In this example, 10 crystals that contain oxygen are compared. Their band gap, density and formation energy were calculated with vdW-DF-C09, using SIESTA 5.4.2.

| crystal | structure | band gap (eV) | density (g/cm³) | formation energy (eV/atom) |
|---|---|---|---|---|
| SrZrO2 | R3m | 0.30 | 4.71 | −2.673 |
| Ba2LaTaO6 | R-3 | 3.61 | 7.20 | −3.524 |
| TiSnPb2O6 | P4mm | 1.68 | 8.45 | −2.076 |
| CdO | rock salt | 0.00 | 8.30 | −1.405 |
| LiSbSeO | R3m | 1.34 | 5.37 | −1.037 |
| Ba2TaBiO6 | P2_1/c | 0.00 | 8.07 | −2.718 |
| WO2 | P2_1/c | 0.00 | 12.01 | −1.926 |
| Cd3Sn5O8 | Fmm2 | 0.00 | 6.37 | −1.186 |
| SrRuO3 | Cmcm | 0.00 | 6.57 | −2.124 |
| TiO2 | Pa-3 | 1.44 | 4.65 | −3.298 |

From these values, no clear connection between density and band gap can be drawn. The density of TiSnPb2O6 (8.45 g/cm³) is close to that of CdO (8.30 g/cm³). Their band gap, however, differs clearly, with 1.68 eV for TiSnPb2O6 against 0.00 eV for CdO. Whether all of these crystals can be made is not shown by calculations of this kind, and some of them exist only on paper.